## Results for point defects in crystals that contain selenium: change in volume per atom and distance to the site's neighbours

This table holds calculated change in volume per atom and distance to the site's neighbours for 11 point defects in crystals that contain selenium. The calculations used PET-MAD-S 1.6 and were run in UPET.

\begin{tabular}{lrrrr}
\hline
crystal & crystal structure & defect & change in volume (\%) & mean distance to neighbours (Å) \\
\hline
ZnHg2Te2Se & I-4m2 & 25\% P & -6.08 & 2.41 \\
Zn4Cd2SeS5 & P3m1 & Cu-doped, cell of 36 atoms & -2.03 & 2.34 \\
Cd6Te2SeS3 & P3m1 & Zn-doped, cell of 36 atoms & -1.29 & 2.49 \\
Zn4CdSe5 & R3m & 20\% As & -0.51 & 2.46 \\
InCuSe2 & P3m1 & 25\% Cd, +1\% biaxial strain in the (0001) plane & 0.41 & 2.65 \\
GaAgSe2 & I-42d & 12.5\% Cd & 0.86 & 2.68 \\
AgBiSe2 & R-3m & 12.5\% Sb & 1.28 & 2.98 \\
Zn6SeS5 & P3m1 & Br-doped, cell of 36 atoms & 1.87 & 2.66 \\
ZnCdSeS & P3m1 & Te-doped, cell of 36 atoms & 2.05 & 2.68 \\
Zn4TeSeS2 & Pmm2 & 25\% Cl, −3\% biaxial strain in the (010) plane & 2.34 & 2.53 \\
Sn4TeSe2S5 & Cm & Sb-doped, cell of 24 atoms & 3.09 & 2.97 \\
\hline
\end{tabular}

Of the crystals in the table, Sb-doped Sn4TeSe2S5 has the largest change in volume per atom, at 3.09 %, and ZnHg2Te2Se with 25% P has the smallest change in volume per atom, at -6.08 %. Crystals with a larger change in volume per atom mostly have a larger distance to the site's neighbours as well. Zn4TeSeS2 with 25% Cl does not follow this: its change in volume per atom is larger than that of GaAgSe2 with 12.5% Cd (2.34 % against 0.86 %), yet its distance to the site's neighbours is smaller (2.53 Å against 2.68 Å).